### The mean nearest-neighbour distance, surface energy and minimum direct gap of films that contain indium

Using VASP 6.6.1 with r2SCAN, the mean nearest-neighbour distance, surface energy and minimum direct gap were calculated for 7 films that contain indium, and the table below gives the values.

| crystal | crystal structure | film | mean nearest-neighbour distance (Å) | surface energy (J/m²) | minimum direct gap (eV) |
|---|---|---|---|---|---|
| InI(100) | Cmcm | 7.1 Å | 3.11 | 0.2 | 2.164 |
| GaIn3Sb2As2(010) | Cm | 4.4 Å | 2.57 | 0.4 | 1.804 |
| CuInS2(110) | I-42d | 3.9 Å | 2.31 | 0.4 | 1.762 |
| ZnInAgTe3(010) | Cm | 6.7 Å | 2.66 | 0.3 | 1.349 |
| YSc2AlInN5(010) | Imm2 | 6.9 Å | 2.19 | 1.0 | 1.329 |
| Al2InN3(110) | Cmc2_1 | 4.9 Å | 1.87 | 2.1 | 1.317 |
| InCuSeS(010) | Cc | 8.0 Å | 2.34 | 0.5 | 0.937 |

With 2.164 eV, InI(100) shows the largest minimum direct gap of the set, whereas InCuSeS(010), at 0.937 eV, shows the smallest minimum direct gap. A tendency can be seen for the surface energy to be lower in crystals whose minimum direct gap is larger. GaIn3Sb2As2(010) and ZnInAgTe3(010) run against this tendency: the minimum direct gap of GaIn3Sb2As2(010) is larger (1.804 eV against 1.349 eV), yet its surface energy is higher (0.4 J/m² against 0.3 J/m²). YSc2AlInN5(010) and Al2InN3(110) have nearly the same minimum direct gap, 1.329 eV and 1.317 eV, but clearly different surface energy, 1.0 J/m² and 2.1 J/m².